Calculated volume per atom and band gap of crystals of space group P6_3/mmc

Listed are 7 crystals of space group P6_3/mmc together with their volume per atom and band gap. The numbers come from calculations with PBEsol+D3(BJ), run in VASP. The mean atomic mass in the table is taken from the formula, not from the calculations.

```
crystal  mean atomic mass (u)  volume per atom (Å³)  band gap (eV)
MgF2                    20.77                  12.8            5.6
MgCl2                   31.74                  24.8            3.6
MgBr2                   61.37                  29.9            2.3
MgI2                    92.70                  38.4            1.3
GaSe                    74.35                  23.1            0.8
InSe                    96.90                  27.6            0.4
Cu                      63.55                  10.8            0.0
```

The largest band gap in the table belongs to MgF2, at 5.6 eV. At the other end, Cu has the smallest band gap, at 0.0 eV. Looking down the table, you will see that a smaller band gap mostly comes with a higher mean atomic mass, although not in every case. The trend does not hold for MgI2 compared with Cu. Although MgI2 has the higher mean atomic mass, 92.70 u against 63.55 u, its band gap of 1.3 eV is larger than the 0.0 eV of Cu.